### Values of elastic constant C13, elastic constant C44 and Young's modulus across crystals of space group R-3c

The table lists the elastic constant C13, elastic constant C44 and Young's modulus of 9 crystals of space group R-3c, calculated with PBEsol in the unnamed code.

```
crystal    C13 (GPa)  C44 (GPa)  Young's modulus (GPa)
Cs6BrCl3O       6.59       5.84                  16.16
LuScO3         77.43      55.96                 132.17
In2O3         113.16      60.45                 167.96
AlInO3         94.02      91.85                 196.58
Zr3C2         110.33      96.55                 216.72
Ti2O3         174.49      97.27                 238.70
Ga2O3         130.78      81.65                 251.03
LiTaO3        104.22     113.02                 254.35
Al2O3         117.14     141.41                 379.50
```

Crystals with a higher Young's modulus tend to have a higher elastic constant C44 as well. The trend does not hold for Ga2O3 and Zr3C2. Although the Young's modulus of Ga2O3 is higher (251.03 GPa versus 216.72 GPa), its elastic constant C44, 81.65 GPa, is lower than that of Zr3C2, 96.55 GPa. Along the series Al2O3 379.50 GPa, Ga2O3 251.03 GPa, In2O3 167.96 GPa, where one element moves down its group, the Young's modulus falls at each step. At the extremes of Young's modulus lie Al2O3, with 379.50 GPa, and Cs6BrCl3O, with 16.16 GPa.